### Films that contain silicon: band gap and ionisation energy

For 14 films that contain silicon, band gap and ionisation energy were calculated with LDA using SIESTA. The results are given below. Relaxation of the structures had been done separately with PBE.

```
crystal          crystal structure              film  band gap (eV)  ionisation energy (eV)
Si7Ge(010)                    Cmm2  19.0 Å, H-capped          0.365                     4.5
Si2Sn(100)                   I-4m2   8.3 Å, H-capped          0.778                     4.6
Si2Ge3Sn(11-20)               P3m1   8.2 Å, H-capped          1.053                     4.6
SiGe2Sn(11-20)                 R3m   8.4 Å, H-capped          0.916                     4.7
Si3Ge(010)                    Imm2   6.4 Å, H-capped          0.825                     4.8
SiGe5(11-20)                  P3m1   4.0 Å, H-capped          1.867                     5.1
Si5Sn(11-20)                  P3m1   4.0 Å, H-capped          2.003                     5.2
SiC(10-10)                  P6_3mc   5.4 Å, H-capped          3.100                     5.2
FeSiO3(001)                   C2/c             5.0 Å          0.300                     5.5
Si3N4(0001)                 P6_3/m             4.4 Å          1.165                     6.0
CdSiO3(100)                   C2/m            20.2 Å          1.922                     7.4
SnSiO4(100)                P-42_1m             9.1 Å          1.618                     7.6
HfSiO4(110)               I4_1/amd             4.7 Å          3.751                     8.1
SiO2(0001)                  P3_221             7.4 Å          3.576                     8.7
```

Crystals with a higher ionisation energy tend to have a larger band gap as well. Compared with Si2Ge3Sn(11-20), FeSiO3(001) has a higher ionisation energy (5.5 eV against 4.6 eV) but a smaller band gap (0.300 eV against 1.053 eV), contrary to the tendency. A second exception is SnSiO4(100) against SiC(10-10): the ionisation energy of SnSiO4(100) is higher (7.6 eV against 5.2 eV), yet its band gap is smaller (1.618 eV against 3.100 eV).